This table holds calculated values for 15 crystals that contain tungsten. It gives their mean nearest-neighbour distance and formation energy. RPBE in VASP was used. The column for mean atomic mass follows directly from each formula.

| crystal | mean nearest-neighbour distance (Å) | formation energy (eV/atom) | mean atomic mass (u) |
|---|---|---|---|
| WMo2TeO12 (P4) | 1.8675 | −1.53 | 43.5 |
| WSnO5 (Pmc2_1) | 1.9278 | −1.61 | 54.6 |
| WO2 (rutile) | 1.9939 | −1.67 | 71.9 |
| TiWN (P3m1) | 2.1074 | −0.64 | 81.9 |
| Ta3WC2 (P3m1) | 2.1822 | −0.51 | 125.1 |
| Ti2NbW3N6 (P3m1) | 2.1848 | −0.60 | 68.7 |
| HfTi2W3N6 (P3m1) | 2.1939 | −0.64 | 75.8 |
| NbW7C8 (Fm-3m) | 2.1940 | 0.15 | 92.2 |
| W3MoC4 (Amm2) | 2.2086 | −0.19 | 86.9 |
| TaWN2 (Pmm2) | 2.2238 | −0.46 | 98.2 |
| CoW2Si (F-43m) | 2.6401 | 0.13 | 113.7 |
| CrW7 (C2/m) | 2.7191 | 0.04 | 167.4 |
| W7Mo (C2/m) | 2.7542 | 0.00 | 172.9 |
| NbW7 (C2/m) | 2.7609 | −0.03 | 172.5 |
| Ti2Al5W (P4/mmm) | 2.7824 | −0.27 | 51.8 |

The formation energy and the mean nearest-neighbour distance tend to rise together. A higher formation energy mostly goes with a larger mean nearest-neighbour distance. One exception is NbW7C8. It has a higher formation energy than Ti2Al5W (0.15 eV/atom against −0.27 eV/atom), but a smaller mean nearest-neighbour distance (2.1940 Å against 2.7824 Å). The mean nearest-neighbour distance is largest for Ti2Al5W (2.7824 Å) and smallest for WMo2TeO12 (1.8675 Å).